Crystals that contain copper: calculated reflectance at 589 nm and band gap

Here we look at 8 crystals that contain copper. Their reflectance at 589 nm and band gap, given in the table, come from calculations with r2SCAN carried out in VASP 6.6.1. The mean atomic mass is simply obtained from the formula of each crystal, not from the calculations.

| crystal | structure | reflectance at 589 nm (%) | mean atomic mass (u) | band gap (eV) |
|---|---|---|---|---|
| VCuO3 | R-3 | 54.8 | 32.50 | 0.71 |
| ZnCu2SiSe4 | I-42m | 28.5 | 67.06 | 0.81 |
| CuAgHgSiSe4 | I-4 | 27.0 | 89.50 | 0.16 |
| CdCu2GeSe4 | I-42m | 25.3 | 78.50 | 0.15 |
| CuCSN | P6_3mc | 17.4 | 30.41 | 2.17 |
| CuGeP2 | I-42d | 14.0 | 49.53 | 0.00 |
| Ba2CuO3 | Immm | 13.0 | 64.37 | 0.00 |
| La2CuO4 | I4/mmm | 7.6 | 57.91 | 0.00 |

- There is a general tendency for the band gap to be larger in crystals whose reflectance at 589 nm is higher, even if not every pair follows it.
- A case that runs against it is VCuO3, whose reflectance at 589 nm of 54.8 % exceeds the 17.4 % of CuCSN, while its band gap of 0.71 eV is smaller than the value for CuCSN, 2.17 eV.
- The reflectance at 589 nm ranges from 7.6 % for La2CuO4 up to 54.8 % for VCuO3.